For this part of the report we calculated the refractive index, minimum optical phonon frequency and volume per atom of 6 crystals of four elements using PBEsol in the unnamed plane-wave code, and the results are collected in the table.

```
crystal	long-wavelength refractive index	min. optical phonon at Γ (cm⁻¹)	volume per atom (Å³)
YScV2O8 (I-4)	2.4	155.85	10.9
Na3Y3Se5S (Cm)	2.5	80.52	24.4
SiGeSn2O8 (Cmmm)	2.1	119.60	10.3
Ba3HfTi2O9 (P-3m1)	2.4	-55.95	13.1
La2AlInO6 (R-3)	2.2	38.76	12.3
HfSi4GeN8 (Pm)	2.2	67.67	11.7
```

When we compare the volume per atom with the refractive index, we see that a larger volume per atom usually comes with a higher refractive index. This does not hold for La2AlInO6 and YScV2O8, though: the volume per atom of La2AlInO6 is larger (12.3 Å³ compared with 10.9 Å³), yet its refractive index is lower than that of YScV2O8 (2.2 compared with 2.4). Looking at the refractive index, the two ends are Na3Y3Se5S (2.5) and SiGeSn2O8 (2.1). A quick word on reading the phonon table: any negative value is really an imaginary frequency, so the structure would not stay stable in this form.